We ran PET-OMat-S calculations in UPET on 12 crystals of four elements, and what you see in the table are the resulting minimum optical phonon frequency, shear modulus and maximum zone-centre phonon frequency without LO shift.

| crystal | structure | min. optical phonon at Γ (cm⁻¹) | shear modulus (GPa) | max. phonon at Γ, no LO shift (cm⁻¹) |
|---|---|---|---|---|
| Ta2Nb2MoC5 | Imm2 | 63.9 | 169 | 637 |
| Ti6AlGaC2 | P4/mmm | 148.7 | 92 | 702 |
| Mn6AlNiC2 | P4/mmm | 121.0 | 80 | 732 |
| NiIrSiGe | Pmc2_1 | 96.8 | 72 | 368 |
| ZrHfTi2Re8 | P3m1 | 66.2 | 58 | 260 |
| ZrTiCrC | P-6m2 | 50.2 | 57 | 542 |
| NiPd3Pt2Si3 | Pm | 53.1 | 45 | 399 |
| AlGaInP3 | Imm2 | 75.3 | 41 | 419 |
| RbKCu2F6 | Fm-3m | -138.4 | 32 | 367 |
| Ga2SbAsP2 | Imm2 | 61.1 | 24 | 359 |
| GaCu2AgSe4 | I-42m | 53.9 | 13 | 227 |
| Cs2HfPCl | P-6m2 | 19.7 | 7 | 292 |

For minimum optical phonon frequency, the two ends are Ti6AlGaC2 at 148.7 cm⁻¹ and RbKCu2F6 at -138.4 cm⁻¹. A crystal with a higher shear modulus here usually also has a higher minimum optical phonon frequency, though it isn't a strict rule. If you compare Ta2Nb2MoC5 with NiIrSiGe, it goes against the trend. Ta2Nb2MoC5 has the higher shear modulus (169 GPa against 72 GPa), and still its minimum optical phonon frequency (63.9 cm⁻¹) is lower than that of NiIrSiGe (96.8 cm⁻¹).

So how do we read the negative entries? They are imaginary frequencies written with a minus sign, and any imaginary frequency means the structure is unstable in this form.